Crystals of two elements compared by maximum atomic spin moment, density of states near the Fermi level, degree of spin polarisation near the Fermi level and Fermi velocity

This memo covers 10 crystals of two elements. Their maximum atomic spin moment, density of states near the Fermi level, degree of spin polarisation near the Fermi level and Fermi velocity come from BLYP calculations run in SIESTA and are given in the table that follows. Before these calculations, all structures had been relaxed with PBE.

| crystal | structure | max. spin moment of an atom (μB) | DOS within 0.2 eV of the Fermi level (states/eV per atom) | degree of spin polarisation (%) | mean Fermi velocity (×10⁵ m/s) |
|---|---|---|---|---|---|
| Ni3Cu | I4/mmm | 0.52 | 1.25 | 68 | 2.127 |
| Ni3Cu | Cmmm | 0.58 | 1.28 | 67 | 2.735 |
| Ni3Cu | R-3m | 0.63 | 1.39 | 73 | 2.458 |
| Ni2Pd | Immm | 0.74 | 1.68 | 83 | 2.323 |
| Mn3Ge | Cu3Au type | 1.81 | 1.16 | 48 | 1.850 |
| Fe3Ge | Cu3Au type | 2.23 | 0.75 | 43 | 2.690 |
| FeCu3 | Fm-3m | 2.79 | 0.56 | 47 | 4.418 |
| FeNi3 | Cu3Au type | 2.83 | 0.74 | 61 | 3.294 |
| FeAg3 | Fm-3m | 3.03 | 0.78 | 63 | 3.971 |
| CrSe | NiAs type | 3.85 | 0.54 | 34 | 3.403 |

The degree of spin polarisation near the Fermi level spans a range from 34 % for CrSe up to 83 % for Ni2Pd. Sorting by density of states near the Fermi level and by degree of spin polarisation near the Fermi level gives broadly similar orders, since crystals with a higher density of states near the Fermi level tend to have a higher degree of spin polarisation near the Fermi level.

Ni3Cu (Cmmm) and Ni3Cu (I4/mmm) go against this tendency. The density of states near the Fermi level of Ni3Cu (Cmmm) (1.28 states/eV per atom) is higher than that of Ni3Cu (I4/mmm) (1.25 states/eV per atom), yet its degree of spin polarisation near the Fermi level (67 %) is lower than the degree of spin polarisation near the Fermi level of Ni3Cu (I4/mmm) (68 %). Splitting the table by whether the crystals contain nickel gives a mean degree of spin polarisation near the Fermi level of 70 % for those 5 crystals and 47 % for the rest.